Crystals that contain nickel: density and volume per atom

Values of density and volume per atom for 10 crystals that contain nickel. They were calculated in UPET with PET-OMAD-S. Mean atomic mass does not depend on the calculations. The formula fixes it.

\begin{tabular}{lrrrr}
\hline
crystal & structure & density (g/cm³) & volume per atom (Å³) & mean atomic mass (u) \\
\hline
Ni3Mo & Pmmn & 9.87 & 11.440 & 68 \\
NiPdGe & P4/nmm & 9.93 & 13.255 & 79 \\
AlNi3C & Pm-3m & 6.89 & 10.367 & 43 \\
Al3NiAg & P3m1 & 5.34 & 15.386 & 50 \\
TiGaNi2 & Heusler & 7.95 & 12.271 & 59 \\
Ti2Ni & antifluorite & 5.34 & 16.011 & 51 \\
Ta2Ni & antifluorite & 13.67 & 17.030 & 140 \\
Ca3NiReSe7 & I4mm & 5.62 & 22.605 & 76 \\
YNi & Pnma & 6.33 & 19.359 & 74 \\
CoNiB2 & C2/m & 7.51 & 7.701 & 35 \\
\hline
\end{tabular}

Ca3NiReSe7 has the largest volume per atom in the table, 22.605 Å³. CoNiB2 has the smallest volume per atom, 7.701 Å³. A larger volume per atom mostly goes with a higher mean atomic mass in this table. An example that breaks the trend is Al3NiAg, whose volume per atom of 15.386 Å³ is larger than the 11.440 Å³ of Ni3Mo, but whose mean atomic mass of 50 u is lower than the 68 u of Ni3Mo.